Comparing surface energy, minimum direct gap and electron affinity across films with (100) faces

We calculated the surface energy, minimum direct gap and electron affinity of 7 films with (100) faces with PBE. The calculations were run in Quantum ESPRESSO. The results are in the table.

| crystal | crystal structure | film | surface energy (J/m²) | minimum direct gap (eV) | electron affinity (eV) |
|---|---|---|---|---|---|
| SnO2(100) | rutile | 12.0 Å | 1.05 | 1.4 | 6.626 |
| TiO2(100) | Pbcn | 4.6 Å | 0.98 | 3.1 | 4.815 |
| GeO2(100) | rutile | 9.0 Å | 0.80 | 1.9 | 6.440 |
| NaTaO3(100) | Cmcm | 10.8 Å | 0.30 | 3.5 | 3.525 |
| Pb5Se2S3(100) | Imm2 | 4.3 Å | 0.18 | 1.7 | 3.079 |
| TlBiSeS(100) | C2/m | 15.1 Å | 0.13 | 0.8 | 3.456 |
| Cu3I2Br(100) | Imm2 | 4.2 Å | 0.06 | 1.8 | 2.897 |

The minimum direct gap is largest for NaTaO3(100), at 3.5 eV. It is smallest for TlBiSeS(100), at 0.8 eV. In this table, the minimum direct gap and the surface energy do not seem to be related. Of the crystals in the table, 4 contain oxygen. On average, their minimum direct gap is 2.5 eV. For the remaining ones it is 1.4 eV.